## Computed maximum zone-centre phonon frequency without LO shift, elastic constant C33 and Debye temperature, crystals of space group I4mm

The table below lists the maximum zone-centre phonon frequency without LO shift, elastic constant C33 and Debye temperature of 13 crystals of space group I4mm, which I calculated with PET-OMat-S in UPET.

```
crystal     max. phonon at Γ, no LO shift (cm⁻¹)  C33 (GPa)  elastic Debye temperature (K)
Ti2NbCN2                                   668.8      442.3                         777.95
Zr2NbCN2                                   580.8      473.5                         644.92
Ti3CrMoN5                                  629.4      500.6                         643.10
HfTiVN3                                    628.4      473.2                         605.13
TiCoNiSi6                                  400.9      214.0                         550.20
Hf2NbCN2                                   580.3      492.4                         521.89
HfTaWC3                                    656.7      617.0                         516.86
WMoN2                                      552.2      235.3                         466.77
NiIrRu                                     250.9      342.8                         443.61
Ni6SiS2                                    441.6      235.9                         436.99
CoNiPt                                     256.6      249.9                         379.06
TiCu2AgW                                   231.1      168.4                         285.39
Cu2Au2SnSb                                 163.7      132.3                         191.92
```

On the whole, the Debye temperature is higher where the maximum zone-centre phonon frequency without LO shift is higher. An exception is HfTaWC3: its maximum zone-centre phonon frequency without LO shift is higher than that of Zr2NbCN2 (656.7 cm⁻¹ against 580.8 cm⁻¹), yet its Debye temperature is lower (516.86 K against 644.92 K). The maximum zone-centre phonon frequency without LO shift ranges from 163.7 cm⁻¹ for Cu2Au2SnSb to 668.8 cm⁻¹ for Ti2NbCN2. Similar maximum zone-centre phonon frequency without LO shift does not mean similar Debye temperature here: Ti2NbCN2 (668.8 cm⁻¹, 777.95 K) and HfTaWC3 (656.7 cm⁻¹, 516.86 K). Mean maximum zone-centre phonon frequency without LO shift: 606.6 cm⁻¹ for the 6 crystals that contain nitrogen, 343.1 cm⁻¹ for the others.

These calculations do not tell me whether all of these crystals can be made. Some of them exist only on paper.